We calculated the minimum direct gap, electron affinity, ionisation energy and surface energy of 12 films with (110) faces. The method was PBE+D3(BJ), and the program was CP2K. The results are in the table.

```
crystal	crystal structure	film	minimum direct gap (eV)	electron affinity (eV)	ionisation energy (eV)	surface energy (J/m²)
InAs(110)	zinc blende	12.9 Å	0.5	4.32	4.849	0.65
Hg2TeSe(110)	Pmc2_1	7.8 Å	0.7	4.43	5.087	0.23
LiGaO2(110)	P4/mmm	8.5 Å	1.1	5.03	5.744	0.79
InP(110)	zinc blende	6.3 Å	1.2	4.57	5.287	0.85
CuI(110)	zinc blende	10.6 Å	1.6	3.12	4.673	0.30
AlAs(110)	zinc blende	8.1 Å	1.7	4.06	5.216	0.97
In2Si2O7(110)	C2/m	5.1 Å	2.0	5.51	7.381	1.09
ZnCdTe2(110)	I-42d	4.5 Å	2.3	3.08	5.374	0.35
RbKIBr(110)	P4/mmm	3.5 Å	4.0	1.60	5.628	0.18
CaHF(110)	half-Heusler	9.5 Å	4.4	0.65	4.883	0.78
LiCl(110)	rock salt	5.4 Å	4.6	1.78	6.315	0.64
KF(110)	rock salt	9.4 Å	4.6	0.94	5.547	0.57
```

The mean minimum direct gap was 1.2 eV for the 3 crystals that contain indium. It was 2.8 eV for all other crystals. Electron affinity and minimum direct gap tended to move in opposite directions. A larger electron affinity usually came with a smaller minimum direct gap. An exception appeared with In2Si2O7(110). Its electron affinity of 5.51 eV exceeded the 4.32 eV of InAs(110). Its minimum direct gap of 2.0 eV was nonetheless larger than that of InAs(110), which was 0.5 eV.